## Calculated values: density of states near the Fermi level and density of crystals that contain niobium

The table lists the density of states near the Fermi level and density of 10 crystals that contain niobium, calculated with PBEsol in the unnamed code. The mean atomic mass is not a calculated result but follows directly from the chemical formula.

\begin{tabular}{lrrrr}
\hline
crystal & structure & DOS within 0.2 eV of the Fermi level (states/eV per atom) & density (g/cm³) & mean atomic mass (u) \\
\hline
NbAl3 & I4/mmm & 0.1 & 4.6 & 43.46 \\
NbMoN2 & Pmm2 & 0.4 & 8.8 & 54.22 \\
NbMo3N4 & C2/m & 0.5 & 9.1 & 54.60 \\
Hf2Ti2NbN5 & Imm2 & 0.4 & 9.8 & 61.57 \\
TaNb4C2N3 & P-6m2 & 0.4 & 9.4 & 61.86 \\
NbNi3 & I4/mmm & 0.4 & 9.4 & 67.25 \\
Ta2Nb3CN4 & Amm2 & 0.3 & 10.9 & 70.87 \\
TaNbN & P4/nmm & 0.5 & 12.4 & 95.95 \\
Nb3W2 & Fmmm & 0.8 & 12.9 & 129.28 \\
TaNbW2 & P2/m & 0.7 & 16.2 & 160.38 \\
\hline
\end{tabular}

Among the crystals listed, TaNbW2 has the highest density, at 16.2 g/cm³, and NbAl3 the lowest density, at 4.6 g/cm³. The mean atomic mass and the density tend to rise together in this table. NbNi3 has a higher mean atomic mass than Hf2Ti2NbN5 (67.25 u against 61.57 u), yet its density is lower, at 9.4 g/cm³ against 9.8 g/cm³. NbNi3 is less dense than Hf2Ti2NbN5 despite its heavier atoms. Each atom occupies more space, 11.91 Å³ compared with 10.46 Å³, and this accounts for the difference. The mean density is 12.2 g/cm³ for the 4 crystals that contain tantalum and 9.1 g/cm³ for all other crystals in the table.